## Ionisation energy, surface energy and minimum direct gap across films with (001) faces

This table gathers the ionisation energy, surface energy and minimum direct gap of 6 films with (001) faces, all computed at the optB88-vdW level with CP2K.

| crystal | crystal structure | film | ionisation energy (eV) | surface energy (J/m²) | minimum direct gap (eV) |
|---|---|---|---|---|---|
| TlBr(001) | rock salt | 13.5 Å | 5.57 | 0.194 | 2.627 |
| CsI3(001) | Pnma | 10.1 Å | 6.12 | 0.213 | 1.577 |
| PbSe(001) | rock salt | 12.4 Å | 4.73 | 0.333 | 1.121 |
| KVSe2(001) | C2/c | 7.8 Å | 4.30 | 0.775 | 0.349 |
| ZnWO4(001) | P2/c | 4.9 Å | 8.15 | 0.885 | 3.931 |
| ZrTiO4(001) | P2_12_12 | 11.4 Å | 4.82 | 2.583 | 2.469 |

Knowing the minimum direct gap of one of these crystals says little about its surface energy.